Calculated elastic constant C33 and transverse speed of sound of crystals that contain aluminium

Please find below the elastic constant C33 and transverse speed of sound of 11 crystals that contain aluminium, which I calculated with PET-OMat-S in UPET.

\begin{tabular}{lrrr}
\hline
crystal & structure & C33 (GPa) & transverse speed of sound (km/s) \\
\hline
Sc4AlN5 & R-3m & 432.06 & 5.749 \\
Al2FeBiO6 & R3 & 272.15 & 3.647 \\
AlGaIn2O6 & P-6m2 & 274.37 & 3.645 \\
TiAlCu & I4mm & 162.14 & 3.386 \\
Al3CuPt & P3m1 & 269.35 & 2.991 \\
Al2Ga3SbAs4 & R3m & 122.17 & 2.825 \\
Y4AlInN6 & P3m1 & 134.77 & 2.766 \\
Al2Cu2Ag & R3m & 212.96 & 2.150 \\
Al2GaIn3Sb6 & P3m1 & 79.61 & 2.062 \\
AlGaBiP & P3m1 & 99.41 & 2.012 \\
ZnAl4Pd & I422 & 151.82 & 2.000 \\
\hline
\end{tabular}

At 432.06 GPa, the elastic constant C33 of Sc4AlN5 is the highest in the table. That of Al2GaIn3Sb6, at 79.61 GPa, is the lowest. Crystals with a higher transverse speed of sound tend, on the whole, to have a higher elastic constant C33 as well. An exception can be seen in Al2Ga3SbAs4, whose transverse speed of sound (2.825 km/s) is higher than that of Al2Cu2Ag (2.150 km/s), while its elastic constant C33 (122.17 GPa) is lower than that of Al2Cu2Ag (212.96 GPa).